We calculated the volume per atom and c-axis Drude plasma energy of 6 crystals of space group I4_1/amd that contain aluminium. The calculations used PBEsol and were run in the unnamed code.

| crystal | volume per atom (Å³) | c-axis Drude plasma energy (eV) |
|---|---|---|
| Al | 18.751 | 13.2 |
| AlAg | 16.248 | 7.4 |
| NbAl | 16.506 | 5.3 |
| AlPt | 14.375 | 4.6 |
| Al2N | 11.426 | 4.0 |
| TiAl | 15.963 | 3.1 |

As a tendency, the volume per atom is larger in crystals whose c-axis Drude plasma energy is higher. An exception to the trend: AlAg has a higher c-axis Drude plasma energy than NbAl (7.4 eV against 5.3 eV), but a smaller volume per atom (16.248 Å³ against 16.506 Å³). Of all crystals in the table, Al has the largest volume per atom and Al2N the smallest.